The minimum direct gaps given here for 10 crystals that contain strontium are results of PBE0 calculations run in Quantum ESPRESSO 7.5. Structure relaxation had been done separately with PBEsol. The mean atomic mass is given by the composition and needs no calculation.

| crystal | minimum direct gap (eV) | mean atomic mass (u) |
|---|---|---|
| SrTiO3 (I4/mcm) | 4.20 | 36.70 |
| Sr3PCl3 (Pm-3m) | 3.10 | 57.17 |
| SrZrO3 (I4/mcm) | 6.10 | 45.37 |
| SrS (rock salt) | 4.61 | 59.84 |
| Sr2HfTiO6 (P4/mmm) | 4.88 | 49.76 |
| SrCO3 (R-3c) | 7.55 | 29.53 |
| SrTiO3 (cubic perovskite) | 4.45 | 36.70 |
| SrCl2 (Pnnm) | 7.43 | 52.84 |
| SrF2 (fluorite) | 9.91 | 41.87 |
| SrHfO3 (I4/mcm) | 6.64 | 62.82 |

The table shows no clear relation between the mean atomic mass and the minimum direct gap. The largest minimum direct gap in the table belongs to SrF2, at 9.91 eV, and the smallest to Sr3PCl3, at 3.10 eV.